## Lattice parameter a, Fermi velocity and density of states near the Fermi level of crystals of the Cu3Au type

This page collects lattice parameter a, Fermi velocity and density of states near the Fermi level for 11 crystals of the Cu3Au type. All values come from revPBE calculations in GPAW.

| crystal | a (Å) | mean Fermi velocity (×10⁵ m/s) | DOS within 0.2 eV of the Fermi level (states/eV per atom) |
|---|---|---|---|
| Ti3Sn | 4.1916 | 1.80 | 1.4 |
| Zr3Ag | 4.4288 | 2.61 | 1.4 |
| VPt3 | 3.9358 | 2.49 | 1.2 |
| Fe3Pt | 3.7714 | 3.04 | 1.1 |
| FePt3 | 3.9292 | 3.23 | 1.0 |
| InPt3 | 4.0661 | 3.81 | 0.8 |
| ScPd3 | 4.0326 | 3.70 | 0.6 |
| VIr3 | 3.8441 | 4.54 | 0.6 |
| GaFe3 | 3.6936 | 2.79 | 0.4 |
| Mg3In | 4.5372 | 10.41 | 0.4 |
| Pt3Sn | 4.0750 | 2.96 | 0.3 |

In this table, density of states near the Fermi level and lattice parameter a show no clear relation. At the top of the range for lattice parameter a stands Mg3In with 4.5372 Å. At the bottom stands GaFe3 with 3.6936 Å.